Each row holds one of 12 films with (100) faces, together with its surface energy and mean nearest-neighbour distance. The values come from MACE-MPA-0 calculations run in MACE.

```json
[
  {"crystal": "Lu2Si3N4O3(100)", "crystal structure": "P-42_1m", "film": "3.8 Å", "surface energy (J/m²)": 1.7, "mean nearest-neighbour distance (Å)": 1.771},
  {"crystal": "GeO2(100)", "crystal structure": "Pbcn", "film": "4.4 Å", "surface energy (J/m²)": 1.2, "mean nearest-neighbour distance (Å)": 1.787},
  {"crystal": "TiGeO4(100)", "crystal structure": "Pmn2_1", "film": "7.3 Å", "surface energy (J/m²)": 1.6, "mean nearest-neighbour distance (Å)": 1.834},
  {"crystal": "NbCr2WN2(100)", "crystal structure": "P4/nmm", "film": "7.5 Å", "surface energy (J/m²)": 2.5, "mean nearest-neighbour distance (Å)": 2.031},
  {"crystal": "WMoN2(100)", "crystal structure": "Imm2", "film": "8.6 Å", "surface energy (J/m²)": 2.1, "mean nearest-neighbour distance (Å)": 2.094},
  {"crystal": "Gd2CuO4(100)", "crystal structure": "I4/mmm", "film": "7.7 Å", "surface energy (J/m²)": 1.1, "mean nearest-neighbour distance (Å)": 2.094},
  {"crystal": "Y2Sc3N5(100)", "crystal structure": "C2/m", "film": "4.7 Å", "surface energy (J/m²)": 2.6, "mean nearest-neighbour distance (Å)": 2.112},
  {"crystal": "Zn3SeS2(100)", "crystal structure": "Imm2", "film": "7.7 Å", "surface energy (J/m²)": 0.4, "mean nearest-neighbour distance (Å)": 2.330},
  {"crystal": "FeNi4(100)", "crystal structure": "C2/m", "film": "7.2 Å", "surface energy (J/m²)": 2.6, "mean nearest-neighbour distance (Å)": 2.414},
  {"crystal": "Nb2MnCrP2(100)", "crystal structure": "Pmn2_1", "film": "7.0 Å", "surface energy (J/m²)": 2.1, "mean nearest-neighbour distance (Å)": 2.414},
  {"crystal": "AlGaInAs3(100)", "crystal structure": "Imm2", "film": "6.2 Å", "surface energy (J/m²)": 0.5, "mean nearest-neighbour distance (Å)": 2.498},
  {"crystal": "MnWAs(100)", "crystal structure": "P4/nmm", "film": "3.8 Å", "surface energy (J/m²)": 1.2, "mean nearest-neighbour distance (Å)": 2.549}
]
```

Sorting the entries by surface energy does not put them in any recognisable order of mean nearest-neighbour distance. The largest mean nearest-neighbour distance in the table belongs to MnWAs(100), at 2.549 Å, and the smallest to Lu2Si3N4O3(100), at 1.771 Å.